# Electron affinity and mean nearest-neighbour distance for a set of films with (100) faces

For 8 films with (100) faces, the electron affinity and mean nearest-neighbour distance were calculated with PBE in VASP 6.6.1 and collected in the table below.

```
crystal	crystal structure	film	electron affinity (eV)	mean nearest-neighbour distance (Å)
MgTaNbO6(100)	P4_2nm	9.5 Å	5.05	1.922
Mg3Br4F2(100)	I4/mmm	11.8 Å	3.84	2.273
Zn4BeSe5(100)	I-4m2	5.9 Å	3.83	2.370
Ga4InAs5(100)	Imm2	4.1 Å	3.71	2.454
MgF2(100)	rutile	7.0 Å	3.13	1.956
ScGaO3(100)	C2/m	6.3 Å	3.09	1.901
Na2PdAs2(100)	Cmcm	12.0 Å	2.98	2.684
Na2LiCo3O6(100)	C2/m	18.9 Å	2.53	1.992
```

Of all entries, MgTaNbO6(100) had the largest electron affinity, at 5.05 eV, and Na2LiCo3O6(100) the smallest, at 2.53 eV. No clear connection between the mean nearest-neighbour distance and the electron affinity appeared in these data. Although MgTaNbO6(100) and ScGaO3(100) were close in mean nearest-neighbour distance, at 1.922 Å and 1.901 Å, their electron affinities of 5.05 eV and 3.09 eV were clearly apart. Averaged over the 3 crystals that contain magnesium, the electron affinity was 4.01 eV. For the remaining crystals the mean was 3.23 eV.